**Computed density and mean nearest-neighbour distance for a set of crystals of space group P3m1 that contain nitrogen**

This table gives calculated density and mean nearest-neighbour distance for 11 crystals of space group P3m1 that contain nitrogen. The method is r2SCAN, and the program is the unnamed code. The mean atomic mass is not a calculated result. It follows directly from the formula. These results say nothing about whether each crystal can be made, and some of the crystals exist only on paper.

| crystal | density (g/cm³) | mean atomic mass (u) | mean nearest-neighbour distance (Å) |
|---|---|---|---|
| In2SbN | 6.54 | 91.35 | 2.4107 |
| In2AsN | 6.15 | 79.64 | 2.2969 |
| ZrHf2C2N | 10.86 | 81.04 | 2.2918 |
| In2PN | 5.60 | 68.66 | 2.2738 |
| Ti3Al2RuN2 | 5.18 | 40.83 | 2.2417 |
| HfMo5CN5 | 9.91 | 61.69 | 2.1838 |
| ZrHfCrN3 | 9.28 | 60.62 | 2.1829 |
| NbMoN2 | 8.65 | 54.22 | 2.1774 |
| WMo3N4 | 10.93 | 65.96 | 2.1535 |
| Ti2NbMo3N6 | 7.79 | 46.71 | 2.1296 |
| Ga3AsN4 | 5.64 | 42.51 | 1.9509 |

In2SbN has the largest mean nearest-neighbour distance in the table, 2.4107 Å, and Ga3AsN4 has the smallest, at 1.9509 Å. In general, the mean nearest-neighbour distance is larger where the mean atomic mass is higher, though not in every case.

WMo3N4 and Ti3Al2RuN2 go against the tendency. With 65.96 u against 40.83 u, the mean atomic mass of WMo3N4 is higher, while its mean nearest-neighbour distance, 2.1535 Å, is smaller than that of Ti3Al2RuN2, 2.2417 Å. The series In2PN 2.2738 Å, In2AsN 2.2969 Å, In2SbN 2.4107 Å replaces one element by the next one down its group. The mean nearest-neighbour distance increases at every step.